# Survey of films with (101) faces: density of states near the Fermi level and work function

Each of the 16 films with (101) faces in the table has its density of states near the Fermi level and work function from a calculation with r2SCAN, run in VASP 6.6.1. Before these calculations, all structures were relaxed with a different method, PBE.

| crystal | crystal structure | film | DOS within 0.2 eV of the Fermi level (states/eV per atom) | work function (eV) |
|---|---|---|---|---|
| LaCuSbO(101) | P4/nmm | 7.6 Å | 0.33 | 2.46 |
| Ca3Cu2Cl2O4(101) | I4/mmm | 7.6 Å | 0.38 | 5.41 |
| TlCu2Te2(101) | I4/mmm | 7.8 Å | 0.39 | 5.22 |
| YCo2B2(101) | I4/mmm | 6.6 Å | 0.41 | 4.87 |
| LaCo2Ge2(101) | I4/mmm | 3.8 Å | 0.42 | 4.32 |
| NiRuSi4(101) | P4/mmm | 6.4 Å | 0.42 | 5.13 |
| MoGe2(101) | I4/mmm | 15.5 Å | 0.45 | 4.93 |
| LaRu2P2(101) | I4/mmm | 11.4 Å | 0.64 | 4.61 |
| CuO(101) | P4_2/mmc | 7.7 Å | 0.69 | 5.53 |
| La2InNi2(101) | P4/mbm | 5.2 Å | 0.88 | 2.59 |
| PtW(101) | P4/mmm | 11.4 Å | 0.91 | 5.26 |
| Ta2Co(101) | I4/mcm | 7.7 Å | 1.06 | 4.32 |
| Sc2Co(101) | I4/mcm | 4.2 Å | 1.07 | 3.23 |
| Zr2Ni(101) | I4/mcm | 6.1 Å | 1.11 | 3.57 |
| NiMo(101) | P4/nmm | 10.9 Å | 1.15 | 4.84 |
| SrCo2As2(101) | I4/mmm | 3.7 Å | 1.46 | 4.48 |

No clear connection between the work function and the density of states near the Fermi level appears among these crystals. With almost equal work functions (4.93 eV and 4.84 eV), MoGe2(101) and NiMo(101) still differ clearly in density of states near the Fermi level, at 0.45 states/eV per atom and 1.15 states/eV per atom. The density of states near the Fermi level ranges from 0.33 states/eV per atom for LaCuSbO(101) to 1.46 states/eV per atom for SrCo2As2(101).